What follows is a table of 11 films that contain phosphorus. The ionisation energy and band gap given for each were calculated in CP2K with PBE+D3. The crystal structures had been relaxed beforehand with another method, PBEsol.

| crystal | crystal structure | film | ionisation energy (eV) | band gap (eV) |
|---|---|---|---|---|
| Al2PN(11-20) | R3m | 8.6 Å | 5.012 | 0.716 |
| Ba2Ag2BiP(11-20) | P-6m2 | 9.4 Å | 3.529 | 0.584 |
| MgGeAsP(11-20) | R3m | 8.0 Å | 4.946 | 0.401 |
| Al2Ga3P5(11-20) | R3m | 3.9 Å | 5.948 | 2.022 |
| Cd2Ge2As3P(110) | – | 8 Å, P at the surface | 5.034 | 0.701 |
| Al2InP3(11-20) | P3m1 | 4.0 Å | 6.077 | 2.188 |
| AlB2PN2(100) | Imm2 | 5.3 Å | 4.516 | 0.412 |
| Ga2In3As2P3(11-20) | R3m | 6.1 Å | 5.171 | 0.496 |
| AlInAsP(11-20) | P3m1 | 6.1 Å | 5.427 | 0.839 |
| GaIn4As2P3(11-20) | R3m | 4.2 Å | 5.313 | 1.694 |
| GaP(110) | zinc blende | 9.6 Å | 5.359 | 0.954 |

The ionisation energy tends to follow the band gap. Crystals whose band gap is larger mostly show a higher ionisation energy, though not in every case. Al2PN(11-20) is an exception: its band gap is larger than that of Ga2In3As2P3(11-20) (0.716 eV against 0.496 eV), yet its ionisation energy is lower, 5.012 eV against 5.171 eV. The 4 crystals that contain indium have a mean ionisation energy of 5.497 eV, the others one of 4.906 eV.